### Density, volume per atom and band gap for a set of crystals of space group Cmc2_1

Calculations with r2SCAN in VASP were carried out for 9 crystals of space group Cmc2_1, and the resulting density, volume per atom and band gap are collected in the table. The column with the mean atomic mass is derived from the formula, not from the calculated results.

```
crystal,mean atomic mass (u),density (g/cm³),volume per atom (Å³),band gap (eV)
Ga3As2P,65.00,4.9,21.851,1.3
In3As2P,87.55,5.3,27.528,0.5
Li2SiO3,14.99,2.6,9.719,6.1
Zn2CdS3,56.56,4.4,21.329,2.3
Al3As2P,43.63,3.3,22.035,2.2
Al2O3,20.39,2.6,13.135,5.0
Cd3SeS2,80.05,5.0,26.569,1.4
MgZn3O4,35.56,5.0,11.851,1.8
Ga4SbAs3,78.18,5.4,24.192,0.5
```

Mean atomic mass and volume per atom follow each other loosely: the crystals with a higher mean atomic mass are mostly those with a larger volume per atom. Exceptions exist, such as Ga3As2P compared with Al3As2P. The mean atomic mass of Ga3As2P (65.00 u) is higher than that of Al3As2P (43.63 u), but its volume per atom (21.851 Å³) is smaller than 22.035 Å³.

Of all entries, In3As2P has the largest volume per atom, at 27.528 Å³, while Li2SiO3 has the smallest volume per atom, at 9.719 Å³. Averaged over the 3 crystals that contain oxygen, the volume per atom comes to 11.568 Å³, while the other crystals give a mean of 23.917 Å³. Replacing one element by heavier members of the same group does not shift the volume per atom in one direction all the way, as shown by Al3As2P 22.035 Å³, Ga3As2P 21.851 Å³, In3As2P 27.528 Å³.